### The maximum atomic spin moment and maximum gap near the Fermi level of point defects in crystals that contain oxygen

What follows is a table of 10 point defects in crystals that contain oxygen with their maximum atomic spin moment and maximum gap near the Fermi level, each value calculated with rSCAN in VASP. For the structures, I took the ones previously relaxed with PBE.

| crystal | crystal structure | defect | max. spin moment of an atom (μB) | max. gap near the Fermi level (eV) |
|---|---|---|---|---|
| HfSiO4 | F-43m | In-doped, cell of 24 atoms | 0.095 | 4.7 |
| SiGeO4 | I-4 | In-doped, cell of 30 atoms | 0.172 | 4.1 |
| ScGaO3 | R3c | Hg-doped, cell of 40 atoms | 0.112 | 2.9 |
| KSbO3 | R-3 | Sn-doped, cell of 40 atoms | 0.123 | 2.9 |
| LiNbO3 | R3c | Nb vacancy, cell of 39 atoms | 0.882 | 1.8 |
| Cs2BiSbO4 | C2 | 12.5% N | 0.353 | 1.7 |
| NiWO4 | P2/c | Ga-doped, cell of 24 atoms | 1.571 | 1.5 |
| HfTiO4 | Cm | 12.5% N | 0.572 | 1.4 |
| HfSi2SnO8 | Cmm2 | Cl-doped, cell of 24 atoms | 0.391 | 1.1 |
| HfSi3O8 | P2/m | 12.5% N | 0.550 | 0.6 |

The largest maximum atomic spin moment belongs to Ga-doped NiWO4 and the smallest maximum atomic spin moment belongs to In-doped HfSiO4, with values of 1.571 μB and 0.095 μB. The maximum gap near the Fermi level and the maximum atomic spin moment broadly run against each other here, so that a larger maximum gap near the Fermi level usually comes with a smaller maximum atomic spin moment. An example that does not follow the pattern is the Nb vacancy in LiNbO3, whose maximum gap near the Fermi level of 1.8 eV exceeds the 1.1 eV of Cl-doped HfSi2SnO8, while the maximum atomic spin moment of the Nb vacancy in LiNbO3 (0.882 μB) is larger than that of Cl-doped HfSi2SnO8 (0.391 μB).